### Band gap and effective hole mass of crystals that contain gallium

For 9 crystals that contain gallium, the band gap and effective hole mass were calculated at the r2SCAN level using VASP 6.6.1. The results are collected in the following table. The geometries used here come from an earlier relaxation with r2SCAN+D3(BJ). The mean atomic mass follows from the formula alone and is not computed.

```
crystal            band gap (eV)  mean atomic mass (u)  hole mass (mₑ)
Ga2SeS (Imm2)               1.74                    63           0.409
GaSe (P6_3mc)               1.42                    74           0.309
GaInSeS (P6_3mc)            1.33                    74           0.333
GaInSeS (R3m)               1.12                    74           0.329
GaSe (C2/m)                 1.06                    74           0.321
GaIn2Se3 (P1)               0.99                    89           0.253
GaInTeSe (R3m)              0.93                    98           0.232
GaIn3Te2S2 (P3m1)           0.87                    92           0.342
Ga4Te3Se (P3m1)             0.73                    93           0.254
```

The mean atomic mass and the band gap tend to run in opposite directions: where the mean atomic mass is higher, the band gap is usually smaller. The trend does not hold for every pair. GaInTeSe has the higher mean atomic mass (98 u against 92 u), yet its band gap is larger than that of GaIn3Te2S2 (0.93 eV against 0.87 eV). Reading down the band gap column, the largest value is that of Ga2SeS, 1.74 eV, and the smallest value is that of Ga4Te3Se, 0.73 eV.